This entry collects work function, band gap and surface energy of 15 films that contain aluminium, each obtained with r2SCAN in VASP.

```
crystal           crystal structure    film  work function (eV)  band gap (eV)  surface energy (J/m²)
ScAl5N6(010)                   C2/m   4.4 Å                 4.3          0.000                    4.0
Ta2AlC(11-20)              P6_3/mmc   6.1 Å                 3.8          0.000                    2.9
Mn2Al(110)                   I4/mmm   9.7 Å                 4.9          0.000                    2.5
Al5Ni2PtRu2(110)             P4/mmm   4.3 Å                 4.8          0.000                    2.0
Hf2Al3(100)                    Fdd2   4.7 Å                 4.4          0.000                    1.9
AlPd(110)                     P2_13  10.3 Å                 4.6          0.000                    1.8
AlPd8(001)                   I4/mmm   3.9 Å                 4.9          0.000                    1.8
Al3NiPt(11-20)                 P3m1   8.2 Å                 4.8          0.000                    1.7
AlNiCu(110)                    I4mm   4.1 Å                 4.7          0.000                    1.6
Sc2Al(10-10)               P6_3/mmc  12.6 Å                 3.7          0.000                    1.5
CrAl(001)                    P4/nmm  11.6 Å                 3.4          0.000                    1.3
Al3NiCuPt(110)                 P4mm   6.3 Å                 4.8          0.000                    1.3
AlWO4(010)                   P2_1/c   9.0 Å                 4.8          0.000                    1.2
Al2Ni(100)                     C2/m  12.8 Å                 4.5          0.000                    1.2
Al2In(11-20)              CdI2 type   7.5 Å                 4.0          0.000                    0.5
```

Sorting by work function does not bring the surface energies into any clear order. The surface energy of ScAl5N6(010), 4.0 J/m², is the highest surface energy listed, while that of Al2In(11-20), 0.5 J/m², is the lowest surface energy.